The table below lists the minimum direct gap and ionisation energy of 10 films that contain barium, all of which were calculated with HSE06 in VASP. Before these calculations, the structures of the crystals had been relaxed with a different method, PBEsol.

| crystal | crystal structure | film | minimum direct gap (eV) | ionisation energy (eV) |
|---|---|---|---|---|
| BaLiBi(11-20) | P-6m2 | 12.1 Å | 0.445 | 3.17 |
| Ba5P4(001) | Pnma | 8.4 Å | 1.299 | 2.45 |
| BaHfN2(11-20) | R3m | 7.3 Å | 1.377 | 3.44 |
| BaCdAsF(100) | P4/nmm | 13.1 Å | 1.667 | 3.94 |
| BaTe3(100) | P-42_1m | 4.0 Å | 1.678 | 4.80 |
| BaS(110) | rock salt | 6.7 Å | 2.019 | 3.99 |
| BaAl2Te4(100) | I422 | 16.9 Å | 2.412 | 5.86 |
| BaTiSe3(11-20) | P3m1 | 4.5 Å | 2.619 | 5.58 |
| Ba2PtH6(110) | Cmce | 8.2 Å | 3.017 | 4.36 |
| BaIF(100) | P4/nmm | 9.2 Å | 4.583 | 5.88 |

- The minimum direct gap ranges from 0.445 eV for BaLiBi(11-20), which has the smallest minimum direct gap, up to 4.583 eV for BaIF(100), which has the largest minimum direct gap.
- There is a tendency in the table for a larger minimum direct gap to go together with a higher ionisation energy, even if not every crystal fits it.
- When Ba2PtH6(110) and BaAl2Te4(100) are compared, the tendency is reversed: Ba2PtH6(110) has the larger minimum direct gap, 3.017 eV against 2.412 eV, yet its ionisation energy is lower, 4.36 eV against 5.86 eV.